The degree of spin polarisation near the Fermi level, formation energy and density of states near the Fermi level of 9 crystals that contain molybdenum were calculated with r2SCAN, using GPAW, and are collected in the table. Unlike the other columns, the mean atomic mass comes directly from the formula.

```
crystal	structure	degree of spin polarisation (%)	formation energy (eV/atom)	mean atomic mass (u)	DOS within 0.2 eV of the Fermi level (states/eV per atom)
RuMo	CsCl type	28.8	0.32	99	1.17
CoPtMo2	P3m1	1.9	0.13	111	0.85
CoRuMo2	P3m1	12.4	0.26	88	0.81
Ag2Mo	Immm	48.0	0.65	104	0.69
Co5RhMo2	Amm2	18.7	0.06	74	0.60
Co5IrWMo	Amm2	13.2	0.01	96	0.52
Ag4Mo	I4/m	5.1	0.46	105	0.44
Ti2Cu5AgMo2	P4mm	3.7	0.07	71	0.43
ZrCr2MoN4	P3m1	14.9	-0.77	43	0.37
```

Ag2Mo has the highest degree of spin polarisation near the Fermi level in the table (48.0 %) and CoPtMo2 the lowest (1.9 %). No clear link between the degree of spin polarisation near the Fermi level and the density of states near the Fermi level can be seen here.